How crystals that contain arsenic compare in c-axis thermal expansion coefficient at 300 K, minimum optical phonon frequency and transverse speed of sound

For 7 crystals that contain arsenic, we calculate the c-axis thermal expansion coefficient at 300 K, minimum optical phonon frequency and transverse speed of sound with PET-OMAD-S, running the calculations in UPET 0.3.1, and collect the results in the table below.

| crystal | c-axis thermal expansion coefficient at 300 K (×10⁻⁶/K) | min. optical phonon at Γ (cm⁻¹) | transverse speed of sound (km/s) |
|---|---|---|---|
| InAs (NiAs type) | 17 | 73.09 | 1.5 |
| VAs (NiAs type) | 0 | 189.31 | 3.7 |
| NaZnAs (P4/nmm) | 20 | 74.39 | 2.2 |
| In2AsP (P3m1) | 7 | 45.82 | 2.3 |
| B3SbAs2 (I-4m2) | 6 | 122.26 | 4.0 |
| SrMg2As2 (P-3m1) | 23 | 108.32 | 3.0 |
| GaTlAsP (R3m) | 15 | 41.45 | 2.2 |

No crystal here has a minimum optical phonon frequency above that of VAs, 189.31 cm⁻¹, and none falls below that of GaTlAsP, 41.45 cm⁻¹. Where the minimum optical phonon frequency is higher, the transverse speed of sound tends to be higher too. The trend does not hold for InAs and GaTlAsP. The minimum optical phonon frequency of InAs (73.09 cm⁻¹) exceeds that of GaTlAsP (41.45 cm⁻¹), while the transverse speed of sound of InAs (1.5 km/s) is lower than the 2.2 km/s of GaTlAsP.